### A table of band gaps for crystals of space group C2/c that contain oxygen

The table lists the calculated band gaps of 10 crystals of space group C2/c that contain oxygen, obtained at the PBE level with Quantum ESPRESSO. The calculations started from structures that had already been relaxed with PBEsol. The average atomic mass came from the formula alone, not from the calculations.

| crystal | band gap (eV) | mean atomic mass (u) |
|---|---|---|
| SiO2 | 5.7 | 20.0 |
| MgSiO3 | 4.7 | 20.1 |
| Zr3HfO8 | 4.2 | 48.3 |
| Sr2ScTaO6 | 3.5 | 49.7 |
| CaSiSnO5 | 3.5 | 33.4 |
| Nb2O5 | 2.6 | 38.0 |
| SbO2 | 2.3 | 51.3 |
| Sr2ScBiO6 | 2.0 | 52.5 |
| PdSeO4 | 1.4 | 41.6 |
| SnO2 | 1.2 | 50.2 |

The largest band gap belonged to SiO2 (5.7 eV), the smallest to SnO2 (1.2 eV). Broadly, the crystals with the larger band gaps were those with the lower mean atomic masses.

One exception was Zr3HfO8 compared with Nb2O5. Its band gap was larger, at 4.2 eV versus 2.6 eV, but its mean atomic mass, at 48.3 u, was higher than the 38.0 u of Nb2O5. Among the 3 crystals that contain silicon, the band gap averaged 4.6 eV, against 2.5 eV among the rest. The band gaps here came from PBE, which usually underestimates them compared with measurement.